This table collects 12 crystals of space group R-3m that contain oxygen together with their mean nearest-neighbour distance and refractive index. The values come from calculations with PBEsol, run in VASP.

```
crystal     mean nearest-neighbour distance (Å)  long-wavelength refractive index
LaOF                                       2.44                               1.9
Mg3ZnGe2O8                                 1.87                               1.9
ZrHfO4                                     2.18                               2.4
Ba2AuClO2                                  2.39                               1.9
MgZnO2                                     2.11                               2.0
Mg3P2O8                                    1.65                               1.7
Mg6ZnO7                                    2.11                               1.8
Sr2CuBrO2                                  2.24                               2.0
HfSnO4                                     2.17                               2.3
CaHgO2                                     2.07                               2.1
KCu3O2                                     1.95                               2.3
MgGeO2                                     2.19                               2.6
```

The largest mean nearest-neighbour distance belongs to LaOF (2.44 Å), and the smallest to Mg3P2O8 (1.65 Å). If you compare the refractive index with the mean nearest-neighbour distance, no clear pattern shows up in this table.